For 10 crystals of two elements, I calculated band gaps with HSE03 in VASP, and the table collects them. Mean atomic mass in the table comes from the formula, not from the calculations.

| crystal | mean atomic mass (u) | band gap (eV) |
|---|---|---|
| SiO2 (I-42d) | 20 | 7.4 |
| AlN (zinc blende) | 20 | 4.3 |
| BeS (zinc blende) | 21 | 3.9 |
| NaF (rock salt) | 21 | 8.2 |
| CaO (rock salt) | 28 | 5.0 |
| MgS (zinc blende) | 28 | 4.3 |
| MgS (wurtzite) | 28 | 4.3 |
| BAs (zinc blende) | 43 | 1.8 |
| K2Se (antifluorite) | 52 | 2.8 |
| AgI (rock salt) | 117 | 1.7 |

For AgI the band gap is 1.7 eV, the smallest in the set, whereas NaF reaches 8.2 eV, the largest. Mostly, the crystals with a higher mean atomic mass show a smaller band gap. CaO goes against this: its mean atomic mass is higher than that of BeS (28 u against 21 u), yet its band gap is larger, 5.0 eV against 3.9 eV.